Computed values for crystals that contain hafnium: band gaps

The table below gives the band gaps of 9 crystals that contain hafnium, calculated with HSE06 in VASP. The structures used had previously been relaxed with PBE. The column of mean atomic mass follows directly from each formula rather than from the calculations.

```
crystal,structure,mean atomic mass (u),band gap (eV)
Zr2HfSnPb4O12,I4mm,75,3.341
LiLaHf3PbO9,P3m1,69,5.348
RbHfCuN2,P-4m2,71,1.260
HfTi3O8,Cmmm,38,3.441
ZrHfO4,I-4m2,56,5.669
ZrHfSi2O8,I-4,38,6.045
LiHf2CuSe5,Cmcm,91,1.185
HfO2,fluorite,70,5.421
HfPt2SnS8,C2/m,79,1.502
```

The largest band gap in the table belongs to ZrHfSi2O8, at 6.045 eV, and the smallest to LiHf2CuSe5, at 1.185 eV. The mean atomic masses and band gaps broadly run in opposite directions: crystals with a higher mean atomic mass mostly show a smaller band gap. Compare HfO2 with HfTi3O8: the mean atomic mass is 70 u for HfO2 and 38 u for HfTi3O8, so higher for HfO2, whereas the band gap of HfO2, 5.421 eV, is larger than that of HfTi3O8, 3.441 eV. Taking the 6 crystals that contain oxygen separately gives a mean band gap of 4.877 eV, while the remaining crystals average 1.316 eV. Although their mean atomic masses are almost equal, at 71 u and 70 u, RbHfCuN2 and HfO2 differ clearly in band gap: 1.260 eV against 5.421 eV.

It should be borne in mind that calculations such as these do not establish whether the crystals can be made. Several exist only on paper.